We use VASP to calculate, with r2SCAN+rVV10, the band gaps of 7 crystals of space group I-42m. The table collects the results. The calculations start from crystal structures that PBE has already relaxed. Unlike the other columns, the mean atomic mass is not a calculated result but follows from the formula.

| crystal | band gap (eV) | mean atomic mass (u) |
|---|---|---|
| KLaTi2O6 | 2.3 | 37 |
| Zr3GeO8 | 4.5 | 40 |
| LaLuAl2O6 | 4.3 | 46 |
| GeSn3O8 | 1.3 | 46 |
| NaMn2InTe4 | 1.7 | 95 |
| TiCdCu2Te4 | 0.5 | 100 |
| Tl2CdSnTe4 | 0.7 | 144 |

The band gap ranges from 0.5 eV for TiCdCu2Te4 to 4.5 eV for Zr3GeO8. Where the band gap is larger, the mean atomic mass tends to be lower. Compare Zr3GeO8 and KLaTi2O6. The band gap of Zr3GeO8 is larger, 4.5 eV against 2.3 eV, but its mean atomic mass is higher: 40 u against 37 u. On average, the band gap is 1.0 eV for the 3 crystals that contain tellurium and 3.1 eV for the others.